### Computed net spin moment per atom, density and mean nearest-neighbour distance for crystals of space group Cm that contain cobalt

For 7 crystals of space group Cm that contain cobalt, the net spin moment per atom, density and mean nearest-neighbour distance were calculated with PBE using Quantum ESPRESSO. The results are tabulated below.

```
crystal       net moment per atom (μB)  density (g/cm³)  mean nearest-neighbour distance (Å)
MnFe5Co                            2.1            8.158                                 2.45
Co2CuRu                            0.9            9.752                                 2.51
MgCd2Co3O6                         0.8            5.404                                 2.00
MgZnCd2Co2O6                       0.5            5.388                                 2.01
CoH4BrClO2                         0.3            2.705                                 1.39
MgZn2Cd2CoO6                       0.3            5.424                                 2.02
MnCoSO                             0.0            4.889                                 2.01
```

Crystals with a higher density mostly had a larger net spin moment per atom as well. One case ran the other way: MgZn2Cd2CoO6, with the higher density (5.424 g/cm³ against 5.388 g/cm³ for MgZnCd2Co2O6), had a net spin moment per atom of 0.3 μB, smaller than the 0.5 μB of MgZnCd2Co2O6. The net spin moment per atom ranged from 0.0 μB for MnCoSO up to 2.1 μB for MnFe5Co.